### Calculated formation energies for crystals of space group F-43m

I ran PBE calculations in VASP for 14 crystals of space group F-43m and collected their formation energies in the table below. Unlike the calculated columns, the mean atomic mass needs nothing beyond the formula.

\begin{tabular}{lrr}
\hline
crystal & formation energy (eV/atom) & mean atomic mass (u) \\
\hline
Er4MgNi & -0.22 & 125.34 \\
Nd4CdNi & -0.25 & 124.68 \\
La4CrIn & -0.02 & 120.41 \\
GeSn14C & 0.22 & 109.16 \\
TaCo4Mo & -0.09 & 85.44 \\
BaHfAl4 & -0.07 & 70.62 \\
MgIn4CdS8 & -0.70 & 60.89 \\
RbKHfCl6 & -2.01 & 57.31 \\
NaLaHfSnO6 & -2.62 & 55.51 \\
SrZrTiSnO6 & -2.75 & 44.14 \\
CdCo4CuO8 & -1.00 & 38.55 \\
Li2CuGe & -0.33 & 37.51 \\
Li4ZnCdCl8 & -1.53 & 34.94 \\
MgZn4O8 & -0.77 & 31.83 \\
\hline
\end{tabular}

I find the highest formation energy for GeSn14C, 0.22 eV/atom, and the lowest formation energy for SrZrTiSnO6, -2.75 eV/atom. Crystals with a higher mean atomic mass tend to have a higher formation energy as well, though not in every case.

One exception is RbKHfCl6: its mean atomic mass is higher than that of Li2CuGe (57.31 u against 37.51 u), yet its formation energy is lower (-2.01 eV/atom against -0.33 eV/atom). Taking only the 4 crystals that contain oxygen, I get a mean formation energy of -1.79 eV/atom, compared with -0.50 eV/atom for all other entries.